# Computed band gap, ionisation energy and electron affinity for single layers

Using Quantum ESPRESSO, the band gap, ionisation energy and electron affinity were calculated at the PBE+D2 level for 7 single layers, and the values are summarised in the following table. The structures were not relaxed in this step but had already been optimised with PBE+D3(BJ).

\begin{tabular}{lrrr}
\hline
crystal & band gap (eV) & ionisation energy (eV) & electron affinity (eV) \\
\hline
MgBr2 & 4.847 & 7.3 & 2.48 \\
As2S3 & 2.154 & 5.6 & 3.46 \\
MoSe2 & 1.557 & 5.3 & 3.74 \\
GaGeTe & 0.944 & 5.0 & 4.06 \\
Sb2Se3 & 0.814 & 5.2 & 4.35 \\
ZrBrN & 1.853 & 6.4 & 4.56 \\
Nb2O5 & 2.966 & 9.3 & 6.32 \\
\hline
\end{tabular}

Crystals with a larger band gap generally have a higher ionisation energy as well. MgBr2 and Nb2O5 depart from this pattern: with 4.847 eV against 2.966 eV, MgBr2 has the larger band gap, yet its ionisation energy of 7.3 eV is lower than the 9.3 eV found for Nb2O5. At 4.847 eV, the band gap of MgBr2 is the largest in the set. The smallest value, 0.814 eV, belongs to Sb2Se3.